Calculations with rVV10 in the unnamed code gave the mean nearest-neighbour distance, formation energy and density of 10 crystals of three elements. The table shows the results.

| crystal | structure | mean nearest-neighbour distance (Å) | formation energy (eV/atom) | density (g/cm³) |
|---|---|---|---|---|
| GePb6C5 | P3m1 | 2.37 | 1.29 | 8.7 |
| Ta4Te5S3 | Cm | 2.63 | -0.58 | 8.0 |
| Hf2TeSe3 | Cm | 2.74 | -1.14 | 7.3 |
| HgPbSe2 | P-6m2 | 2.76 | -0.10 | 6.4 |
| MoTe4Br | P-1 | 2.81 | -0.26 | 6.1 |
| TiSnSe4 | Pmn2_1 | 2.63 | -0.64 | 5.3 |
| NiSbS3 | C2/m | 2.39 | -0.22 | 4.5 |
| Sc2Ge2O5 | P-3m1 | 2.22 | -2.34 | 4.4 |
| ScB5N6 | P-6m2 | 1.60 | -0.17 | 2.5 |
| H27SeC17 | P-1 | 1.14 | -0.17 | 1.4 |

The lowest formation energy belongs to Sc2Ge2O5 (-2.34 eV/atom). The highest belongs to GePb6C5 (1.29 eV/atom). We find no clear link between the mean nearest-neighbour distance and the formation energy here. Compare GePb6C5 and NiSbS3. Their mean nearest-neighbour distance is almost equal, at 2.37 Å and 2.39 Å. Their formation energy differs, at 1.29 eV/atom and -0.22 eV/atom.